**Crystals of space group P6_3mc: volume per atom and band gap**

This section reports calculated values of the volume per atom and band gap for 7 crystals of space group P6_3mc. All calculations were carried out in SIESTA 5.4.2 at the vdW-DF-cx level.

| crystal | volume per atom (Å³) | band gap (eV) |
|---|---|---|
| SnTeSe | 28.537 | 0.0 |
| GaInBiI | 36.802 | 0.0 |
| MoTeSe | 22.746 | 0.6 |
| HfSiC2 | 13.218 | 1.0 |
| BiTeCl | 32.621 | 1.1 |
| BiSeCl | 29.420 | 1.2 |
| BiSCl | 27.645 | 1.5 |

The volume per atom ranges from 13.218 Å³ for HfSiC2 to 36.802 Å³ for GaInBiI. The volume per atom and the band gap do not appear to be related in any systematic way for these crystals. The series BiSCl 27.645 Å³, BiSeCl 29.420 Å³, BiTeCl 32.621 Å³ replaces one element by successive members further down the same group. The volume per atom increases with every step. A comparison of group means shows that the 4 crystals that contain bismuth average 31.622 Å³ in volume per atom, and the others 21.500 Å³.